I run HSE06 calculations in VASP 6.6.1 for 9 crystals of three elements, and the table shows the resulting minimum direct gaps. Before these calculations, r2SCAN serves to relax the crystal structures. The column with the mean atomic mass needs no calculation beyond the formula.

```
crystal,structure,mean atomic mass (u),minimum direct gap (eV)
Mg2ZnO3,P6_3mc,27.0,3.8
LaCuS2,R-3m,66.6,3.7
ZrTi3O8,Immm,30.2,3.6
ZrGe2O6,Immm,36.9,2.6
Ge2SnN4,R3m,45.7,2.3
BaPtS3,P6_3/mmc,85.7,1.9
TaCu3Se4,P-43m,85.9,1.8
ZnCd2Se3,P3m1,87.9,1.6
SnPb4Te5,R-3m,158.6,1.0
```

The minimum direct gap is largest for Mg2ZnO3, at 3.8 eV, and smallest for SnPb4Te5, at 1.0 eV. The minimum direct gap and the mean atomic mass mostly run against each other. A larger minimum direct gap usually comes with a lower mean atomic mass. Against this tendency, LaCuS2 has a larger minimum direct gap than ZrGe2O6 (3.7 eV against 2.6 eV) and yet a higher mean atomic mass (66.6 u against 36.9 u). The mean minimum direct gap is 3.3 eV among the crystals that contain oxygen (there are 3) and 2.0 eV among the others.